## Iron-doped crystals that contain nitrogen: calculated maximum atomic spin moment and gap between filled and empty levels

The table contains 6 iron-doped crystals that contain nitrogen. For each crystal it shows the maximum atomic spin moment and gap between filled and empty levels, calculated with PBEsol in Quantum ESPRESSO.

```
crystal    crystal structure                                                                defect  max. spin moment of an atom (μB)  gap between filled and empty levels (eV)
AlN                rock salt                                            Fe-doped, cell of 32 atoms                              0.84                                      0.00
InN              zinc blende                                            Fe-doped, cell of 32 atoms                              3.37                                      0.00
Mg2SiGeN4               P2_1                                            Fe-doped, cell of 32 atoms                              2.74                                      0.15
Ga3InN4                 P3m1                                            Fe-doped, cell of 32 atoms                              3.39                                      0.31
InAlN2                  P3m1  Fe-doped, +1.6% biaxial strain in the (0001) plane, cell of 36 atoms                              3.38                                      0.69
GaAlN2                Pmn2_1                                            Fe-doped, cell of 32 atoms                              3.42                                      1.10
```

- The maximum atomic spin moment and the gap between filled and empty levels tend to rise together: a larger maximum atomic spin moment usually goes with a larger gap between filled and empty levels.
- Compare Fe-doped InN and Fe-doped Mg2SiGeN4. Fe-doped InN has the larger maximum atomic spin moment, 3.37 μB against 2.74 μB. Its gap between filled and empty levels, however, is smaller: 0.00 eV against 0.15 eV.
- The 3 crystals that contain aluminium have a mean gap between filled and empty levels of 0.60 eV. The mean for the other crystals is 0.15 eV.
- The maximum atomic spin moment of Fe-doped InN is 3.37 μB and that of Fe-doped GaAlN2 is 3.42 μB, almost the same. Their gaps between filled and empty levels, 0.00 eV and 1.10 eV, differ clearly.